**Calculated volume per atom and c-axis product of resistivity and mean free path for crystals that contain niobium**

The table lists the volume per atom and c-axis product of resistivity and mean free path of 8 crystals that contain niobium, calculated with LDA in VASP.

```
crystal            volume per atom (Å³)  c-axis product of resistivity and mean free path (×10⁻¹⁶ Ω m²)
ZrNbC2 (P4/mmm)                  11.638                                                             9.3
NbMo2 (CdI2 type)                15.789                                                             6.4
NbN (WC type)                    10.494                                                            64.3
NbRe2 (CdI2 type)                15.360                                                             5.6
NbAs (WC type)                   17.032                                                            34.9
NbMo (P4/mmm)                    16.385                                                             5.5
NbP (WC type)                    15.533                                                            28.6
NbW2 (I4/mmm)                    16.005                                                            10.1
```

These results do not tie the c-axis product of resistivity and mean free path to the volume per atom in any consistent way. Down the group, the c-axis product of resistivity and mean free path rises at some steps and falls at others: NbN 64.3 ×10⁻¹⁶ Ω m², NbP 28.6 ×10⁻¹⁶ Ω m², NbAs 34.9 ×10⁻¹⁶ Ω m².